### Calculated band gap and effective hole mass of crystals of space group P-3m1

For 6 crystals of space group P-3m1 we ran AM05 calculations in SIESTA. The table shows the resulting band gap and effective hole mass. All structures used here were first relaxed with PBEsol.

| crystal | band gap (eV) | hole mass (mₑ) |
|---|---|---|
| LaLuO3 | 4.001 | 5.657 |
| Ca3ZrTi2O9 | 2.241 | 1.300 |
| LaScO3 | 2.958 | 3.590 |
| Sr3ZrTi2O9 | 2.155 | 1.172 |
| Ba3ZrTi2O9 | 2.088 | 1.135 |
| LaAlO3 | 2.055 | 1.429 |

LaLuO3 comes out on top in band gap, at 4.001 eV, while LaAlO3 sits at the bottom with 2.055 eV. On the whole, a larger band gap goes with a larger effective hole mass in this table. Expect some exceptions. An example that breaks the pattern: Sr3ZrTi2O9 (band gap 2.155 eV, effective hole mass 1.172 mₑ) and LaAlO3 (band gap 2.055 eV, effective hole mass 1.429 mₑ). Although the band gap of Sr3ZrTi2O9 is larger, its effective hole mass is smaller. The 3 crystals that contain lanthanum have a mean band gap of 3.005 eV. For the others the mean is 2.161 eV. Here is a clean group trend in band gap, decreasing at every step: Ca3ZrTi2O9 2.241 eV, Sr3ZrTi2O9 2.155 eV, Ba3ZrTi2O9 2.088 eV.

These results say nothing about whether each crystal can be made. A few of them exist only on paper.